Computed bulk modulus and band gap for crystals of two elements

I calculated the bulk modulus and band gap of 10 crystals of two elements with r2SCAN+rVV10, running the unnamed code, and set out the values in the table below. I have included the mean atomic mass for reference. It is taken from the formula, not computed.

```json
[
  {"crystal": "Li2O", "structure": "antifluorite", "bulk modulus (GPa)": 89, "mean atomic mass (u)": 10.0, "band gap (eV)": 5.7},
  {"crystal": "LiI", "structure": "rock salt", "bulk modulus (GPa)": 23, "mean atomic mass (u)": 66.9, "band gap (eV)": 5.0},
  {"crystal": "Li2Se", "structure": "antifluorite", "bulk modulus (GPa)": 36, "mean atomic mass (u)": 31.0, "band gap (eV)": 3.4},
  {"crystal": "Li2Te", "structure": "antifluorite", "bulk modulus (GPa)": 28, "mean atomic mass (u)": 47.2, "band gap (eV)": 2.9},
  {"crystal": "ZnTe", "structure": "zinc blende", "bulk modulus (GPa)": 52, "mean atomic mass (u)": 96.5, "band gap (eV)": 1.8},
  {"crystal": "CoSb3", "structure": "skutterudite", "bulk modulus (GPa)": 96, "mean atomic mass (u)": 106.1, "band gap (eV)": 0.5},
  {"crystal": "LuN", "structure": "rock salt", "bulk modulus (GPa)": 190, "mean atomic mass (u)": 94.5, "band gap (eV)": 0.1},
  {"crystal": "CoSb", "structure": "NiAs type", "bulk modulus (GPa)": 150, "mean atomic mass (u)": 90.3, "band gap (eV)": 0.0},
  {"crystal": "TaC", "structure": "rock salt", "bulk modulus (GPa)": 344, "mean atomic mass (u)": 96.5, "band gap (eV)": 0.0},
  {"crystal": "TiAl3", "structure": "I4/mmm", "bulk modulus (GPa)": 117, "mean atomic mass (u)": 32.2, "band gap (eV)": 0.0}
]
```

There is a tendency, though not a strict one, for the band gap to decrease as the bulk modulus increases. I note an exception in Li2O and Li2Te. Although Li2O has a higher bulk modulus (89 GPa) than Li2Te (28 GPa), its band gap of 5.7 eV is larger than the 2.9 eV found for Li2Te. The highest bulk modulus in the table belongs to TaC and the lowest to LiI. The mean bulk modulus is 44 GPa for the 4 crystals that contain lithium and 158 GPa for all the others.